For 18 crystals that contain scandium, the table gives the shear modulus and longitudinal speed of sound as calculated with PBEsol in GPAW.

| crystal | shear modulus (GPa) | longitudinal speed of sound (km/s) |
|---|---|---|
| Sc4Ag3Rh (Im-3m) | 39 | 4.820 |
| ScTe (NiAs type) | 36 | 4.515 |
| ScAuSn (half-Heusler) | 50 | 4.313 |
| MgScSe2I (P2/m) | 13 | 3.366 |
| Sc4AsP3 (Pm-3m) | 64 | 6.934 |
| ScHfB4 (Immm) | 237 | 8.535 |
| ScS (NiAs type) | 70 | 7.415 |
| ScAlO3 (R3c) | 103 | 9.015 |
| ScCd (CsCl type) | 37 | 4.512 |
| ScSb (rock salt) | 38 | 4.668 |
| ScSe (NiAs type) | 51 | 5.546 |
| LuMg3Sc2 (P-3m1) | 28 | 4.670 |
| SrScGeH (P-6m2) | 31 | 4.759 |
| Sc3SnB (Pm-3m) | 74 | 6.447 |
| Sc2ZnPd (Heusler) | 42 | 5.094 |
| ScZrTaV (Pmm2) | 39 | 4.531 |
| LuScP2O8 (I-4m2) | 76 | 7.135 |
| LuYSc2O6 (R3) | 77 | 6.482 |

In general, the shear modulus is higher for crystals whose longitudinal speed of sound is higher. Compared with ScAuSn, SrScGeH has the higher longitudinal speed of sound (4.759 km/s against 4.313 km/s), yet its shear modulus is lower, at 31 GPa against 50 GPa.